The table below lists the lattice parameter a and density of 11 crystals of the CsCl type, all calculated with revPBE in SIESTA 5.4.2.

| crystal | a (Å) | density (g/cm³) |
|---|---|---|
| NaBr | 3.80 | 3.11 |
| YMg | 3.83 | 3.34 |
| ZrSi | 3.34 | 5.31 |
| YCu | 3.48 | 6.00 |
| AlCo | 2.87 | 6.05 |
| MnZn | 3.05 | 7.03 |
| ZrCu | 3.29 | 7.25 |
| ZrIr | 3.31 | 13.00 |
| ZrOs | 3.29 | 13.07 |
| NiW | 3.01 | 14.70 |
| ReW | 3.16 | 19.46 |

The largest lattice parameter a in the table belongs to YMg (3.83 Å), the smallest lattice parameter a to AlCo (2.87 Å). On the whole, the density and the lattice parameter a move in opposite directions: a higher density tends to come with a smaller lattice parameter a. ZrOs and AlCo go the other way. Although the density of ZrOs (13.07 g/cm³) is higher than that of AlCo (6.05 g/cm³), the lattice parameter a of ZrOs (3.29 Å) is larger than that of AlCo (2.87 Å).